### A look at formation energies in crystals of space group Cm

Using VASP and PBEsol, we calculated the formation energies for 15 crystals of space group Cm, and the table shows the results. Unlike the other properties, the mean atomic mass needs no calculation beyond simple arithmetic, since it comes straight from the formula.

```
crystal        formation energy (eV/atom)  mean atomic mass (u)
NaLiSi4N6                           -1.22                    19
Si11Sn                               0.06                    36
YAl3P4                              -0.59                    37
Mg6TeSe2S3                          -1.23                    44
Cr3WMo2N6                           -0.61                    51
HfTiN2O                             -2.14                    54
Si5Ge3Sn2                            0.06                    60
CoNi2Cu3                             0.16                    61
LaLu5Sc2O12                         -3.56                    65
Ge9C                                 0.21                    67
Ga5In2Sb5N2                         -0.02                    87
Mg2Cd6Te3Se4S                       -0.62                    91
Ba3CdSiGe4                          -0.45                    94
Au2HgSiTeSe3                        -0.10                   123
Bi3SbTe5Se                          -0.21                   147
```

Ge9C has the highest formation energy in the table, at 0.21 eV/atom, and LaLu5Sc2O12 the lowest, at -3.56 eV/atom. Whatever the mean atomic mass, the formation energy seems to go its own way in this table.